The table below lists the formation energy, density and mean nearest-neighbour distance of 10 crystals that contain copper. All values were calculated with PBEsol in GPAW 26.7.0.

```
crystal     structure  formation energy (eV/atom)  density (g/cm³)  mean nearest-neighbour distance (Å)
Cu2AuBi3        P-3m1                        0.02           11.837                                2.712
GaCu6Pb          Pmm2                        0.05           10.061                                2.555
HfTiCu3          P4mm                       -0.14            9.620                                2.602
Cu2Pt2TeS3     I4/mmm                       -0.05            9.482                                2.486
Co2NiCu         P-6m2                        0.08            9.297                                2.444
CuAgSn2          Pmma                       -0.02            8.316                                2.663
Ga6CuRu         P-6m2                       -0.10            7.689                                2.513
TiCu           P4/nmm                       -0.15            6.668                                2.569
Y2Cu3BiO6        C2/m                       -1.89            5.960                                1.939
Al2CuO4        spinel                       -2.28            4.517                                1.925
```

In general, the formation energy tends to be higher where the density is higher. HfTiCu3 and CuAgSn2 do not follow the tendency. The density is 9.620 g/cm³ for HfTiCu3 and 8.316 g/cm³ for CuAgSn2, so higher for HfTiCu3, while the formation energy of HfTiCu3 (-0.14 eV/atom) is lower than that of CuAgSn2 (-0.02 eV/atom). In the comparison of Cu2AuBi3 with Co2NiCu, the expected relation is again not observed: Cu2AuBi3 shows the higher density (11.837 g/cm³ versus 9.297 g/cm³), and yet its formation energy of 0.02 eV/atom is lower than the value of 0.08 eV/atom for Co2NiCu.